Below are the densities of states near the Fermi level of 11 crystals of three elements. These were computed, not measured. We used WC as run in GPAW. The crystal structures had been relaxed with PBEsol before these calculations. The mean atomic mass was not a result of the calculations. It followed from the formula.

```
crystal  structure  DOS within 0.2 eV of the Fermi level (states/eV per atom)  mean atomic mass (u)
SrSn2P2      P-3m1                                                      0.478                  77.4
GaBiN2       P-4m2                                                      0.225                  76.7
SrIn2Ag     P4/mmm                                                      0.360                 106.3
Pd4BC         I422                                                      0.413                  74.8
TaNbW2        P2/m                                                      0.680                 160.4
TaTeO       Pmn2_1                                                      0.602                 108.2
ZnCdO2      P4/nmm                                                      0.183                  52.4
NiPdPb      P4/nmm                                                      0.576                 124.1
CsCuI3    P6_3/mmc                                                      0.712                 115.4
CoCuGe2     Pmn2_1                                                      0.396                  66.9
CsAuO2    P6_3/mmc                                                      0.432                  90.5
```

Of all the crystals, CsCuI3 reached the highest density of states near the Fermi level: 0.712 states/eV per atom. ZnCdO2 had the lowest density of states near the Fermi level: 0.183 states/eV per atom. A higher density of states near the Fermi level generally went with a higher mean atomic mass. This was a tendency, not a strict rule. The tendency failed for SrSn2P2 and SrIn2Ag. SrSn2P2 had a higher density of states near the Fermi level (0.478 states/eV per atom against 0.360 states/eV per atom). But its mean atomic mass of 77.4 u was lower than the 106.3 u of SrIn2Ag. Another case went against the trend. We compared CoCuGe2 with GaBiN2. The density of states near the Fermi level was higher for CoCuGe2 (0.396 states/eV per atom against 0.225 states/eV per atom). The mean atomic mass of CoCuGe2 was lower than that of GaBiN2, though (66.9 u against 76.7 u).